Calculated quantities: transverse speed of sound, elastic constant C33, elastic constant C13 and lattice parameter a. Set: 10 crystals of the NiAs type. Method: PBEsol. Program: unnamed code.

```
crystal	transverse speed of sound (km/s)	C33 (GPa)	C13 (GPa)	a (Å)
WN	2.67	520.97	312.70	2.88
IrPb	1.76	245.29	131.40	4.13
ZrTe	2.90	210.10	85.35	3.69
PdSb	1.93	188.15	91.36	4.09
PdPb	1.46	163.47	79.49	4.25
AuBi	1.25	160.84	67.00	4.57
AuPb	1.14	131.21	58.94	4.53
LaI	2.25	92.89	38.65	3.91
SmY	1.72	62.99	9.72	3.57
AlI	1.39	51.91	16.77	4.14
```

Lattice parameter a ranges from 2.88 Å for WN to 4.57 Å for AuBi. On the whole, lattice parameter a decreases as transverse speed of sound increases. Entries with a higher transverse speed of sound mostly show a smaller lattice parameter a. The tendency does not hold for PdSb compared with SmY. Although the transverse speed of sound of PdSb is higher (1.93 km/s against 1.72 km/s), its lattice parameter a, 4.09 Å, is larger than the 3.57 Å of SmY. The 3 crystals that contain lead have a mean lattice parameter a of 4.30 Å. The others have a mean of 3.84 Å.